**Calculated values of densities of states near the Fermi level across crystals of four elements**

Below we give the densities of states near the Fermi level for 15 crystals of four elements, as calculated with LDA in SIESTA. The mean atomic mass column reflects the composition only and is not a result of the calculations.

```
crystal,mean atomic mass (u),DOS within 0.2 eV of the Fermi level (states/eV per atom)
In4SbPN2 (Cm),80,0.20
Ni2Pd3PtSi3 (Amm2),80,0.21
Sr2HfNbO6 (P4/mmm),54,0.21
CuAg4AuSn2 (Amm2),116,0.26
Li2Zn2AlSb (R3m),49,0.26
GePbAsP (R3m),96,0.33
Hf3VCN3 (Amm2),80,0.38
Li2AuAsTe4 (P-42m),100,0.44
ZrNbSiGe (Pmm2),71,0.48
AlIn3AsP3 (Pmmm),67,0.51
Ti4VCrC4 (C2/m),34,0.57
TaAlW5Mo (R3m),153,0.65
Nb3Ge2SnC2 (P3m1),71,0.72
BaNi2AsP (I4mm),72,0.73
Mn2Fe4CoNi (R3m),56,1.53
```

We find no clear trend linking the mean atomic mass to the density of states near the Fermi level across these crystals.